## Calculated lattice parameter b and minimum direct gap of crystals of space group C222

This table collects the calculated lattice parameter b and minimum direct gap of 9 crystals of space group C222. All values come from PBE calculations carried out in ABINIT 10.8.3.

| crystal | b (Å) | minimum direct gap (eV) |
|---|---|---|
| Si2GeO6 | 9.0872 | 4.56 |
| Hf2GeO6 | 10.1241 | 4.51 |
| HfTi2O6 | 10.3367 | 3.86 |
| Ti2GeO6 | 9.7539 | 3.71 |
| Ti2SnO6 | 10.3114 | 3.47 |
| Ge2SnO6 | 9.8586 | 2.43 |
| ZrTi3O8 | 10.0282 | 2.30 |
| ZrHfTi2O8 | 10.2055 | 2.25 |
| SnC2O6 | 8.9250 | 2.14 |

The lattice parameter b ranges from 8.9250 Å for SnC2O6 to 10.3367 Å for HfTi2O6. Within this set of crystals, the minimum direct gap cannot be read off from the lattice parameter b. For the 5 crystals that contain titanium, the lattice parameter b averages 10.1271 Å. The remaining entries average 9.4987 Å.